## Films that contain calcium: electron affinity, ionisation energy and minimum direct gap

The following table contains electron affinity, ionisation energy and minimum direct gap for 13 films that contain calcium. The values were calculated with SIESTA at the PBE level. The geometries used here had been relaxed with PBEsol.

| crystal | crystal structure | film | electron affinity (eV) | ionisation energy (eV) | minimum direct gap (eV) |
|---|---|---|---|---|---|
| CaMgSi(010) | Pnma | 8.8 Å | 2.514 | 2.860 | 0.423 |
| Ca2Sb(100) | I4/mmm | 4.7 Å | 1.216 | 1.650 | 0.469 |
| Sr2Ca2SiGe(100) | Pmn2_1 | 9.8 Å | 1.521 | 2.009 | 0.518 |
| SrCaSi(001) | Pnma | 13.5 Å | 1.007 | 1.587 | 0.588 |
| CaAl2Si2(11-20) | P-3m1 | 8.3 Å | 3.256 | 3.642 | 0.863 |
| Ca4Sb2Se(11-20) | P-6m2 | 12.4 Å | 2.143 | 3.226 | 1.094 |
| Ca3BN3(110) | P4/mmm | 5.0 Å | 1.292 | 2.441 | 1.169 |
| Ca2NCl(11-20) | R-3m | 7.2 Å | 0.734 | 2.269 | 1.558 |
| CaMg2Sb2(0001) | P-3m1 | 22.4 Å | 2.418 | 3.577 | 1.704 |
| CaMgO2(10-10) | R-3m | 4.6 Å | 1.136 | 3.051 | 2.070 |
| Ca3CdO4(110) | P4/mmm | 7.1 Å | 1.737 | 3.783 | 2.290 |
| SrCaTi2O6(100) | I-42m | 5.4 Å | 2.116 | 5.385 | 3.279 |
| CaMoO4(001) | I4_1/a | 5.7 Å | 3.560 | 7.108 | 3.548 |

The largest minimum direct gap in the table is found for CaMoO4(001) (3.548 eV), the smallest for CaMgSi(010) (0.423 eV). Crystals with a higher ionisation energy tend to have a larger minimum direct gap as well. Against this trend, the minimum direct gap of CaMgSi(010) (0.423 eV) is smaller than that of SrCaSi(001) (0.588 eV), even though the ionisation energy of CaMgSi(010) (2.860 eV) is higher than that of SrCaSi(001) (1.587 eV).